Calculations with PBEsol in Quantum ESPRESSO supplied the Young's modulus and longitudinal speed of sound shown for the 8 crystals with the cubic perovskite structure that contain oxygen in this table.

| crystal | Young's modulus (GPa) | longitudinal speed of sound (km/s) |
|---|---|---|
| BaSiO3 | 332 | 7.65 |
| AlInO3 | 233 | 7.06 |
| SrSnO3 | 239 | 6.76 |
| SrTaO3 | 224 | 6.23 |
| BaRuO3 | 231 | 6.23 |
| BaWO3 | 259 | 6.05 |
| AgWO3 | 166 | 5.82 |
| KBiO3 | 168 | 5.36 |

Sorting the table by Young's modulus shows the longitudinal speed of sound changing in the same direction in most cases, if not in all. Among the crystals that break the pattern are BaWO3 and AlInO3, where a higher Young's modulus for BaWO3 (259 GPa against 233 GPa) goes with a lower longitudinal speed of sound (6.05 km/s against 7.06 km/s). At 7.65 km/s, the longitudinal speed of sound of BaSiO3 is the highest listed, whereas that of KBiO3, at 5.36 km/s, is the lowest.